Computed Young's modulus and longitudinal speed of sound for crystals of space group P3m1

The values below are calculated with PBEsol in SIESTA 5.4.2 and cover the Young's modulus and longitudinal speed of sound of 14 crystals of space group P3m1.

```
crystal    Young's modulus (GPa)  longitudinal speed of sound (km/s)
In2SbP                        60                               3.955
Si2Sn                        103                               5.606
Si2Pb                         80                               4.212
TiAlCu                       112                               5.738
Hg4SeS3                       48                               3.495
ZnHgS2                        47                               3.797
Hg2SeS                        29                               3.031
Ga2SbP                        90                               4.715
AlCuAg                       113                               4.926
Al2SbP                        87                               5.656
YGaN2                        102                               5.828
MgZn2CdO4                     82                               5.676
ZnHgSe2                       31                               3.239
Al3SbAs2                      89                               5.359
```

Of all crystals listed, AlCuAg shows the highest Young's modulus, at 113 GPa, while Hg2SeS shows the lowest, at 29 GPa. In most cases, the crystal with the higher Young's modulus also has the higher longitudinal speed of sound. The tendency does not hold for AlCuAg and MgZn2CdO4. With a Young's modulus of 113 GPa, AlCuAg exceeds MgZn2CdO4 (82 GPa) in this respect, but its longitudinal speed of sound of 4.926 km/s is lower than that of MgZn2CdO4, which is 5.676 km/s. For the 4 crystals that contain mercury, we find a mean Young's modulus of 39 GPa. The remaining crystals average 92 GPa. Along Al2SbP 87 GPa, Ga2SbP 90 GPa, In2SbP 60 GPa, one element descends its group, while the Young's modulus follows no consistent direction.